For this report I calculated the surface energy and mean nearest-neighbour distance of 13 films that contain gallium, using SevenNet-l3i5 in SevenNet 0.13.0, and the results are gathered in the table below.

```
crystal	crystal structure	film	surface energy (J/m²)	mean nearest-neighbour distance (Å)
Ga2InAs3(010)	Imm2	12.5 Å	0.508	2.4992
Ga2SbP(100)	Pmn2_1	8.3 Å	0.433	2.4178
AlGa4P5(100)	Imm2	5.8 Å	0.795	2.3535
AlGa2Sb2As(11-20)	P3m1	8.5 Å	0.440	2.5638
GaNi2Bi(010)	Pmc2_1	18.0 Å	0.580	2.4701
InGaZnO4(11-20)	R3m	8.3 Å	0.961	1.9681
GaInO3(10-11)	R-3	8.6 Å	1.394	1.9396
Ga2InSb2As(11-20)	P3m1	4.4 Å	0.316	2.5797
GaCuSe2(110)	I-42d	8.0 Å	0.352	2.3904
GaInSbAs(11-20)	P3m1	4.4 Å	0.363	2.5396
GaP(11-20)	wurtzite	7.8 Å	0.630	2.3402
MgGaIn2(110)	I-4m2	6.6 Å	0.367	3.0882
Ga5AsP4(010)	Cm	3.9 Å	0.547	2.3202
```

- The surface energy ranges from 0.316 J/m² for Ga2InSb2As(11-20) up to 1.394 J/m² for GaInO3(10-11).
- There is a general tendency for the mean nearest-neighbour distance to be smaller where the surface energy is higher.
- AlGa2Sb2As(11-20) and GaCuSe2(110) are a case where the tendency fails, since AlGa2Sb2As(11-20) has the higher surface energy (0.440 J/m² compared with 0.352 J/m²) but a mean nearest-neighbour distance that is larger (2.5638 Å compared with 2.3904 Å).